**Mean nearest-neighbour distance, density of states near the Fermi level and density of crystals of three elements**

What follows is a table of mean nearest-neighbour distance, density of states near the Fermi level and density for 8 crystals of three elements, computed with PBE in CP2K 2026.2. I should add that the mean atomic mass was not calculated in the runs. You get it from the formula alone.

| crystal | mean atomic mass (u) | mean nearest-neighbour distance (Å) | DOS within 0.2 eV of the Fermi level (states/eV per atom) | density (g/cm³) |
|---|---|---|---|---|
| AlGaBi2 (P4/mmm) | 129 | 3.2600 | 0.6 | 8.14 |
| LaGa3Pd2 (P6/mmm) | 93 | 2.7681 | 0.4 | 8.19 |
| Zr2NiPd (P4/mmm) | 87 | 2.8245 | 1.2 | 8.10 |
| PdRuSi (P-62m) | 79 | 2.4283 | 0.9 | 9.14 |
| Al2CuIr (P4/mmm) | 77 | 2.5959 | 0.3 | 9.49 |
| TiPbS3 (cubic perovskite) | 70 | 2.5865 | 0.3 | 5.35 |
| TiWSi4 (F222) | 57 | 2.5143 | 0.3 | 6.88 |
| Al2CoNi (Cmmm) | 43 | 2.4839 | 0.7 | 6.00 |

AlGaBi2 has the largest mean nearest-neighbour distance in the table, at 3.2600 Å. The smallest mean nearest-neighbour distance belongs to PdRuSi, at 2.4283 Å. There is a tendency for a higher mean atomic mass to go with a larger mean nearest-neighbour distance. It is a tendency, not a strict rule. Compare PdRuSi with TiPbS3: the mean atomic mass is 79 u for PdRuSi and 70 u for TiPbS3, so PdRuSi has the higher mean atomic mass. Even so, its mean nearest-neighbour distance of 2.4283 Å is smaller than the 2.5865 Å of TiPbS3.